Table of maximum gap near the Fermi level and maximum atomic spin moment, point defects in crystals that contain iodine

For 9 point defects in crystals that contain iodine, maximum gap near the Fermi level and maximum atomic spin moment were calculated with HSEsol, using VASP. The results are tabulated below. Before this step, each structure was relaxed with PBE.

```
crystal  crystal structure                                                                defect  max. gap near the Fermi level (eV)  max. spin moment of an atom (μB)
GeI2                     –                                    I vacancy, sheet, cell of 35 atoms                                 1.6                             0.097
Mg2AsI                 R3m                                          As vacancy, cell of 27 atoms                                 1.9                             0.018
SrI2                  Pnma                                            Te-doped, cell of 24 atoms                                 2.6                             0.461
CsI3                  Pnma                                                              8.33% Te                                 1.1                             0.250
BaI2                 P-62m                            Ba vacancy (site 2 of 2), cell of 26 atoms                                 3.9                             0.171
LiI              NiAs type                                            Se-doped, cell of 48 atoms                                 4.4                             0.399
LiIO3                 P6_3                                      F interstitial, cell of 31 atoms                                 4.0                             0.121
Na3ICl2              P-3m1  Se-doped, +2.4% biaxial strain in the (0001) plane, cell of 24 atoms                                 3.0                             0.497
CsI              CsCl type                                           I vacancy, cell of 31 atoms                                 3.6                             0.005
```

The largest maximum atomic spin moment in the table belongs to Se-doped Na3ICl2 (0.497 μB), the smallest to the I vacancy in CsI (0.005 μB). Maximum atomic spin moment and maximum gap near the Fermi level show no clear relation in this table.